Project table of crystals of space group P-31m with lattice parameter a and formation energy

We ran vdW-DF-C09 calculations in SIESTA on 9 crystals of space group P-31m and collected their lattice parameter a and formation energy in the table below.

```
crystal   a (Å)  formation energy (eV/atom)
CaCo2O6    4.84                     -1.5648
Tl2MoO6    5.49                     -1.2482
Al2MoO6    4.79                     -2.7156
La2MoO6    5.79                     -2.8018
Mg2CdCl6   6.40                     -1.9231
CaRh2O6    5.20                     -1.4381
CaIr2O6    5.27                     -1.5008
In2MoO6    5.30                     -1.7938
MgCd2Cl6   6.50                     -1.6482
```

The lattice parameter a ranges from 4.79 Å for Al2MoO6 up to 6.50 Å for MgCd2Cl6. As far as this table goes, the formation energy and the lattice parameter a are not related in any obvious way. For CaCo2O6 4.84 Å, CaRh2O6 5.20 Å, CaIr2O6 5.27 Å, where one element steps down its group, the lattice parameter a climbs steadily from one member to the next. The 3 crystals that contain calcium have a mean lattice parameter a of 5.10 Å. The others average 5.71 Å.